# Films that contain carbon: mean nearest-neighbour distance and surface energy

This table records the mean nearest-neighbour distance and surface energy calculated for 11 films that contain carbon. SevenNet was used with SevenNet-0 throughout.

```json
[
  {"crystal": "TaSi3C4(11-20)", "crystal structure": "P3m1", "film": "4.7 Å", "mean nearest-neighbour distance (Å)": 1.848, "surface energy (J/m²)": 2.442},
  {"crystal": "NbC(110)", "crystal structure": "zinc blende", "film": "13.7 Å", "mean nearest-neighbour distance (Å)": 2.076, "surface energy (J/m²)": 1.791},
  {"crystal": "Zr2CN(10-10)", "crystal structure": "R-3m", "film": "3.8 Å", "mean nearest-neighbour distance (Å)": 2.165, "surface energy (J/m²)": 2.198},
  {"crystal": "HfTaC2(11-20)", "crystal structure": "R-3m", "film": "9.5 Å", "mean nearest-neighbour distance (Å)": 2.177, "surface energy (J/m²)": 2.902},
  {"crystal": "Si2GeC(110)", "crystal structure": "I-42d", "film": "5.3 Å", "mean nearest-neighbour distance (Å)": 1.965, "surface energy (J/m²)": 0.845},
  {"crystal": "ZrSiC2(11-20)", "crystal structure": "R3m", "film": "4.9 Å", "mean nearest-neighbour distance (Å)": 1.908, "surface energy (J/m²)": 1.805},
  {"crystal": "VC(001)", "crystal structure": "rock salt", "film": "12.3 Å", "mean nearest-neighbour distance (Å)": 2.036, "surface energy (J/m²)": 1.470},
  {"crystal": "Hf2CN4(11-20)", "crystal structure": "P-3m1", "film": "7.0 Å", "mean nearest-neighbour distance (Å)": 1.686, "surface energy (J/m²)": 1.173},
  {"crystal": "Ta5NbC6(010)", "crystal structure": "C2/m", "film": "4.8 Å", "mean nearest-neighbour distance (Å)": 2.187, "surface energy (J/m²)": 2.906},
  {"crystal": "Hf2TiC3(001)", "crystal structure": "Immm", "film": "19.1 Å", "mean nearest-neighbour distance (Å)": 2.231, "surface energy (J/m²)": 3.187},
  {"crystal": "Ge3C2(110)", "crystal structure": "Imm2", "film": "4.9 Å", "mean nearest-neighbour distance (Å)": 2.007, "surface energy (J/m²)": 1.105}
]
```

The calculated surface energy was highest for Hf2TiC3(001) (3.187 J/m²) and lowest for Si2GeC(110) (0.845 J/m²). The surface energy tended to follow the mean nearest-neighbour distance. Crystals whose mean nearest-neighbour distance was larger generally showed a higher surface energy. The tendency did not hold for VC(001) and TaSi3C4(11-20). VC(001) had a mean nearest-neighbour distance of 2.036 Å and a surface energy of 1.470 J/m², while TaSi3C4(11-20) had 1.848 Å and 2.442 J/m², so the larger mean nearest-neighbour distance came with the lower surface energy. Splitting the table into the 3 crystals that contain tantalum and the rest gave mean surface energies of 2.750 J/m² and 1.697 J/m².